### Calculated outward shift of the neighbours and maximum shift of a host atom for point defects in crystals that contain selenium

The table below lists 12 point defects in crystals that contain selenium with their outward shift of the neighbours and maximum shift of a host atom. All values were calculated with MACE-MPA-0 in MACE 0.3.16.

| crystal | crystal structure | defect | mean outward shift of neighbours (Å) | max. shift of a host atom (Å) |
|---|---|---|---|---|
| Zn6SeS5 | Cm | S vacancy (site 4 of 5), cell of 23 atoms | -0.074 | 0.756 |
| PtSe2 | – | Pt vacancy, sheet, cell of 35 atoms | -0.081 | 0.608 |
| InBiSe3 | – | In vacancy, sheet, cell of 34 atoms | -0.123 | 0.498 |
| MnCdSe2 | Cm | Mn vacancy, cell of 31 atoms | 0.064 | 0.220 |
| LiMn2Se4 | spinel | Li-on-Mn antisite, cell of 28 atoms | 0.151 | 0.220 |
| PbSe | rock salt | Se-on-Pb antisite, cell of 32 atoms | -0.205 | 0.205 |
| Cd2SeS | P3m1 | Cd vacancy (next to 3 S and 1 Se), cell of 35 atoms | -0.079 | 0.167 |
| Zn3Cd3SeS5 | Cm | Zn-on-Cd antisite (next to 4 S), cell of 24 atoms | -0.146 | 0.163 |
| Cu3SbSe4 | Pmn2_1 | Sb vacancy, cell of 31 atoms | -0.118 | 0.156 |
| Rh3Pb2Se2 | R-3m | Rh-on-Pb antisite (8-fold site), cell of 28 atoms | -0.070 | 0.138 |
| Zn2GaCuSe4 | I-42m | Ga vacancy, cell of 31 atoms | -0.108 | 0.124 |
| Mg2Cd2TeSe3 | P3m1 | Mg vacancy (next to 4 Se), cell of 31 atoms | 0.001 | 0.114 |

In this table, the outward shift of the neighbours and the maximum shift of a host atom show no clear relation. The Li-on-Mn antisite in LiMn2Se4 has the largest outward shift of the neighbours of all entries (0.151 Å), while the Se-on-Pb antisite in PbSe has the smallest (-0.205 Å).